Calculations with PBE, performed in the unnamed code, provide the shear modulus, bulk modulus and mean nearest-neighbour distance of the 8 crystals of space group Fmmm shown below. Unlike the other columns, the mean atomic mass is derived from the formula rather than from the calculations.

| crystal | shear modulus (GPa) | bulk modulus (GPa) | mean atomic mass (u) | mean nearest-neighbour distance (Å) |
|---|---|---|---|---|
| W5Mo2 | 139 | 290.69 | 158.73 | 2.747 |
| Nb2W3 | 102 | 246.39 | 147.47 | 2.763 |
| Ta2Mo3 | 93 | 231.50 | 129.95 | 2.728 |
| W2MoSi6 | 187 | 213.85 | 70.24 | 2.607 |
| Mn7FeNi8 | 46 | 150.75 | 56.87 | 2.511 |
| ZrTa2 | 41 | 144.28 | 151.04 | 2.838 |
| Ba2Hf2S3O3 | 64 | 102.55 | 77.58 | 2.439 |
| Rb2P3 | 8 | 14.78 | 52.77 | 2.722 |

- Of the crystals listed, ZrTa2 has the largest mean nearest-neighbour distance, at 2.838 Å, and Ba2Hf2S3O3 has the smallest, at 2.439 Å.
- Crystals with a larger mean nearest-neighbour distance generally have a higher mean atomic mass as well.
- Compared with Ba2Hf2S3O3, Rb2P3 has a larger mean nearest-neighbour distance (2.722 Å versus 2.439 Å) but a lower mean atomic mass (52.77 u versus 77.58 u), contrary to the general pattern.